# Formation energy, transverse speed of sound and Poisson's ratio of crystals that contain zirconium

The rows hold 8 crystals that contain zirconium. Their formation energy, transverse speed of sound and Poisson's ratio are calculated values, obtained with SevenNet-0 in SevenNet 0.13.0.

| crystal | structure | formation energy (eV/atom) | transverse speed of sound (km/s) | Poisson's ratio |
|---|---|---|---|---|
| BaSrZr2O6 | Pmm2 | -3.248 | 3.68 | 0.278 |
| Zr2N2O | I4/mmm | -2.026 | 2.58 | 0.403 |
| ZrHfN2 | C2/m | -1.721 | 3.22 | 0.319 |
| Zr2HfCN2 | P-3m1 | -1.510 | 3.52 | 0.304 |
| Zr3HfS8 | I-42m | -1.391 | 1.98 | 0.424 |
| ZrTaCN | R-3m | -1.087 | 3.07 | 0.339 |
| ZrNbCrN3 | I4mm | -0.991 | 3.66 | 0.341 |
| ZrHfAl6 | Cmcm | -0.452 | 2.36 | 0.371 |

Poisson's ratio and transverse speed of sound run in opposite directions, as a rule. A higher Poisson's ratio mostly comes with a lower transverse speed of sound. One exception is ZrNbCrN3. Its Poisson's ratio is higher than that of ZrHfN2, 0.341 against 0.319. Yet its transverse speed of sound is higher, 3.66 km/s against 3.22 km/s. The transverse speed of sound of BaSrZr2O6 is the highest here, at 3.68 km/s. That of Zr3HfS8 is the lowest, at 1.98 km/s.